The band gaps of crystals of four elements

We look at the band gaps of 8 crystals of four elements. The numbers are calculated, not measured. The method is PBEsol, and the program is VASP 6.6.1. The geometries come from an earlier relaxation with PBE. Mean atomic mass needs no calculation of the crystal. The formula fixes it.

\begin{tabular}{lrrr}
\hline
crystal & structure & mean atomic mass (u) & band gap (eV) \\
\hline
Sc2Ta2AgAu & Cm & 126.1 & 0.00 \\
TiVW2O10 & Pmm2 & 44.7 & 0.00 \\
IrRu7Si6Ge2 & Pm & 75.8 & 0.00 \\
Ti2Nb3VN6 & Cm & 42.5 & 0.00 \\
Ba3ZnP2Se & P4/mmm & 88.3 & 0.20 \\
Mg2CdHgSe4 & Pmm2 & 84.7 & 0.83 \\
KLaTi2O6 & I-42m & 37.0 & 1.84 \\
BaSr3I4F4 & I4mm & 82.0 & 4.12 \\
\hline
\end{tabular}

The mean atomic mass does not follow the band gap in any clear way. Neither rises nor falls with the other. Band gaps calculated with PBEsol are usually smaller than measured ones.